Distance to the site's neighbours, substitution energy and change in volume per atom of point defects in crystals that contain cadmium

The table lists the distance to the site's neighbours, substitution energy and change in volume per atom of 14 point defects in crystals that contain cadmium, calculated with PET-OMat-S in UPET.

```json
[
  {"crystal": "Ga2CdGeN4", "crystal structure": "I-4", "defect": "Hg-doped, +1.5% biaxial strain in the (001) plane, cell of 32 atoms", "mean distance to neighbours (Å)": 2.266, "substitution energy (eV)": 1.367, "change in volume (%)": 0.269},
  {"crystal": "ZnCdSiGeO6", "crystal structure": "R3", "defect": "Cu-doped, cell of 40 atoms", "mean distance to neighbours (Å)": 2.344, "substitution energy (eV)": 1.573, "change in volume (%)": -1.997},
  {"crystal": "CdAg2SiS4", "crystal structure": "Pmn2_1", "defect": "Zn-doped, cell of 32 atoms", "mean distance to neighbours (Å)": 2.403, "substitution energy (eV)": -0.152, "change in volume (%)": -1.722},
  {"crystal": "Zn4CdSe4S", "crystal structure": "R3m", "defect": "Ga-doped, cell of 30 atoms", "mean distance to neighbours (Å)": 2.501, "substitution energy (eV)": 0.987, "change in volume (%)": 1.150},
  {"crystal": "CdS", "crystal structure": "zinc blende", "defect": "In-doped, cell of 32 atoms", "mean distance to neighbours (Å)": 2.526, "substitution energy (eV)": 0.329, "change in volume (%)": 0.265},
  {"crystal": "Cd2HgTe2S", "crystal structure": "P3m1", "defect": "As-doped, cell of 24 atoms", "mean distance to neighbours (Å)": 2.600, "substitution energy (eV)": 0.825, "change in volume (%)": -2.118},
  {"crystal": "Cd2TeSe", "crystal structure": "P-4m2", "defect": "V-doped, cell of 32 atoms", "mean distance to neighbours (Å)": 2.603, "substitution energy (eV)": 1.137, "change in volume (%)": -0.989},
  {"crystal": "Cd4TeSe3", "crystal structure": "P3m1", "defect": "Al-doped, cell of 32 atoms", "mean distance to neighbours (Å)": 2.609, "substitution energy (eV)": -0.055, "change in volume (%)": -0.778},
  {"crystal": "TaGaCd2P4", "crystal structure": "Pmm2", "defect": "Ge-doped, cell of 32 atoms", "mean distance to neighbours (Å)": 2.632, "substitution energy (eV)": 1.643, "change in volume (%)": 0.575},
  {"crystal": "CdSe", "crystal structure": "wurtzite", "defect": "Hg-doped, cell of 36 atoms", "mean distance to neighbours (Å)": 2.711, "substitution energy (eV)": 0.890, "change in volume (%)": 0.182},
  {"crystal": "ZnCdSe2", "crystal structure": "P3m1", "defect": "Te-doped, cell of 32 atoms", "mean distance to neighbours (Å)": 2.732, "substitution energy (eV)": 0.646, "change in volume (%)": 1.390},
  {"crystal": "CdSnAs2", "crystal structure": "I-42d", "defect": "Pb-doped, cell of 32 atoms", "mean distance to neighbours (Å)": 2.755, "substitution energy (eV)": 0.608, "change in volume (%)": 0.669},
  {"crystal": "Li2CdPd", "crystal structure": "Heusler", "defect": "Sb-doped, cell of 32 atoms", "mean distance to neighbours (Å)": 2.783, "substitution energy (eV)": 0.020, "change in volume (%)": 3.101},
  {"crystal": "HgCdTe2", "crystal structure": "R3m", "defect": "Sb-doped, cell of 28 atoms", "mean distance to neighbours (Å)": 3.021, "substitution energy (eV)": 0.946, "change in volume (%)": 1.871}
]
```

Here substitution energy and distance to the site's neighbours vary without a clear connection. The highest substitution energy in the table belongs to Ge-doped TaGaCd2P4 (1.643 eV), the lowest to Zn-doped CdAg2SiS4 (-0.152 eV).

Only neutral defects are considered, and atoms are taken from or given to the pure elements.